Listed below are 11 crystals of space group P-3m1 with their elastic constant C13, Young's modulus and elastic constant C33. All values were calculated with PBE in VASP.

| crystal | C13 (GPa) | Young's modulus (GPa) | C33 (GPa) |
|---|---|---|---|
| Ti2AlN3 | 130.3 | 445.0 | 536.00 |
| ReMoP2 | 186.7 | 321.5 | 457.87 |
| Y2InN3 | 80.2 | 219.4 | 295.75 |
| Lu2O3 | 102.3 | 119.7 | 193.14 |
| GaInCu2O4 | 95.0 | 112.9 | 368.40 |
| Ge2PbS3 | 41.4 | 99.0 | 101.80 |
| SrMg2P2 | 27.0 | 98.3 | 99.44 |
| BaCd2As2 | 25.6 | 65.5 | 77.23 |
| Rb2PtC2 | 7.2 | 43.3 | 297.77 |
| Na3I2Cl | 11.9 | 23.9 | 28.21 |
| Rb2LiFeF6 | 6.1 | 16.7 | 74.22 |

The Young's modulus is highest for Ti2AlN3 (445.0 GPa) and lowest for Rb2LiFeF6 (16.7 GPa). The elastic constant C13 and the Young's modulus broadly rise together: the crystals with a higher elastic constant C13 mostly have a higher Young's modulus. An exception is seen with ReMoP2 and Ti2AlN3: ReMoP2 has the higher elastic constant C13 (186.7 GPa against 130.3 GPa), yet its Young's modulus (321.5 GPa) is lower than that of Ti2AlN3 (445.0 GPa).